## Calculated band gap, surface energy and ionisation energy: films with (010) faces

The band gap, surface energy and ionisation energy in the following table are calculated values. They were obtained with vdW-DF-cx in SIESTA for 7 films with (010) faces.

\begin{tabular}{lrrrrr}
\hline
crystal & crystal structure & film & band gap (eV) & surface energy (J/m²) & ionisation energy (eV) \\
\hline
ZrO2(010) & P2\_1/c & 10.5 Å & 2.3 & 2.7 & 3.483 \\
CdSb(010) & Pbca & 4.1 Å & 1.0 & 0.5 & 4.459 \\
SiGeO4(010) & Cmmm & 9.3 Å & 1.6 & 1.5 & 7.559 \\
Ta2O5(010) & Cmmm & 6.5 Å & 1.8 & 1.0 & 5.498 \\
ZnWO4(010) & P2/c & 17.5 Å & 2.9 & 0.7 & 7.177 \\
CaZnF4(010) & Cmmm & 10.6 Å & 4.7 & 0.7 & 7.687 \\
TiSiO4(010) & Cmmm & 9.4 Å & 0.6 & 1.6 & 7.341 \\
\hline
\end{tabular}

For these crystals, knowing the band gap tells you little about the surface energy.